**Calculated values of volume per atom and density, crystals of two elements**

This table collects calculated volume per atom and density for 7 crystals of two elements. The calculations used vdW-DF-cx and were carried out in SIESTA 5.4.2. The mean atomic mass is computed from the formula and is not an output of the calculations.

```json
[
  {"crystal": "Li2O", "structure": "Pn-3m", "volume per atom (Å³)": 12.68, "mean atomic mass (u)": 10.0, "density (g/cm³)": 1.304},
  {"crystal": "AlCl3", "structure": "C2/m", "volume per atom (Å³)": 22.42, "mean atomic mass (u)": 33.3, "density (g/cm³)": 2.469},
  {"crystal": "MgF2", "structure": "P6_3/mmc", "volume per atom (Å³)": 13.76, "mean atomic mass (u)": 20.8, "density (g/cm³)": 2.506},
  {"crystal": "Li3Sb", "structure": "Fm-3m", "volume per atom (Å³)": 17.86, "mean atomic mass (u)": 35.6, "density (g/cm³)": 3.314},
  {"crystal": "CuBr", "structure": "zinc blende", "volume per atom (Å³)": 22.75, "mean atomic mass (u)": 71.7, "density (g/cm³)": 5.236},
  {"crystal": "GaBi", "structure": "zinc blende", "volume per atom (Å³)": 32.89, "mean atomic mass (u)": 139.4, "density (g/cm³)": 7.035},
  {"crystal": "PtTe", "structure": "NiAs type", "volume per atom (Å³)": 22.21, "mean atomic mass (u)": 161.3, "density (g/cm³)": 12.064}
]
```

As a rule, the mean atomic mass rises as the volume per atom rises, although individual crystals deviate. The tendency does not hold for CuBr and PtTe. Although CuBr has a larger volume per atom (22.75 Å³ against 22.21 Å³), its mean atomic mass is lower (71.7 u against 161.3 u).